Crystals that contain tantalum compared by density, maximum zone-centre phonon frequency without LO shift and density of states near the Fermi level

We calculated the density, maximum zone-centre phonon frequency without LO shift and density of states near the Fermi level of 9 crystals that contain tantalum with PBE, using VASP, and list them in the table. PBE usually gives volumes slightly larger than measured, and so densities slightly too low.

```
crystal,structure,density (g/cm³),"max. phonon at Γ, no LO shift (cm⁻¹)",DOS within 0.2 eV of the Fermi level (states/eV per atom)
TaCoIrRu,Pmmm,15.8,205,0.851
Ta2OsMo,Heusler,16.4,226,0.269
Ta2VMn,P2/m,12.7,260,0.999
Ta2Ag,I4/mcm,14.2,315,0.801
TaP,WC type,11.0,358,0.150
TaNbP2,Cm,8.7,416,0.180
HfTaN2,P-3m1,14.0,475,0.429
TaInO2,P-6m2,9.5,547,0.349
TaNbC2,P-4m2,8.8,703,0.426
```

The highest maximum zone-centre phonon frequency without LO shift belongs to TaNbC2 (703 cm⁻¹) and the lowest to TaCoIrRu (205 cm⁻¹). On the whole, the maximum zone-centre phonon frequency without LO shift is lower where the density is higher, although the rule is not strict.

Not every pair fits, however. Compared with TaP, HfTaN2 has the higher density, 14.0 g/cm³ against 11.0 g/cm³, and still its maximum zone-centre phonon frequency without LO shift of 475 cm⁻¹ is higher than the 358 cm⁻¹ of TaP. For TaNbP2 and TaNbC2, the densities nearly agree at 8.7 g/cm³ and 8.8 g/cm³, while the maximum zone-centre phonon frequencies without LO shift, 416 cm⁻¹ and 703 cm⁻¹, are clearly apart.